**Survey of maximum atomic spin moment, gap between filled and empty levels and defect formation energy in point defects in crystals that contain magnesium**

Using VASP 6.6.1 with PBEsol, we computed the maximum atomic spin moment, gap between filled and empty levels and defect formation energy for a set of 9 point defects in crystals that contain magnesium, listed in the table that follows.

```
crystal  crystal structure                                      defect  max. spin moment of an atom (μB)  gap between filled and empty levels (eV)  defect formation energy (eV)
MgI2                     –   Mg-on-I antisite, sheet, cell of 36 atoms                              0.08                                       0.7                           8.2
Mg3ZnF8               Immm   F vacancy (site 1 of 3), cell of 35 atoms                              0.04                                       0.2                           6.8
KMgF3     cubic perovskite                 K vacancy, cell of 34 atoms                              0.05                                       0.0                           6.6
MgCr2O4             spinel         Mg-on-Cr antisite, cell of 28 atoms                              2.80                                       0.0                          −1.7
MgZn2O3              P-3m1                Zn vacancy, cell of 23 atoms                              0.24                                       0.0                           4.7
MgZnO2                P3m1  Zn vacancy (site 1 of 3), cell of 35 atoms                              0.33                                       0.0                           5.7
MgSiN2               I-42d            N interstitial, cell of 33 atoms                              0.40                                       0.7                           4.0
MgZn4O5                 Cm  Zn vacancy (site 3 of 4), cell of 29 atoms                              0.23                                       0.0                           5.7
Mg3ZnO4               Cmmm                Zn vacancy, cell of 31 atoms                              0.19                                       0.0                           5.3
```

On the whole, the defect formation energy and the maximum atomic spin moment run against each other: where the defect formation energy is higher, the maximum atomic spin moment tends to be smaller. Not every crystal fits, though. The Zn vacancy in MgZnO2 has a defect formation energy of 5.7 eV against 5.3 eV for the Zn vacancy in Mg3ZnO4, but its maximum atomic spin moment, at 0.33 μB, is larger than the 0.19 μB of the Zn vacancy in Mg3ZnO4. The mean defect formation energy is 3.9 eV among the 5 crystals that contain oxygen and 6.4 eV among the rest. The defects are neutral, and their energies refer to atoms exchanged with the pure elements.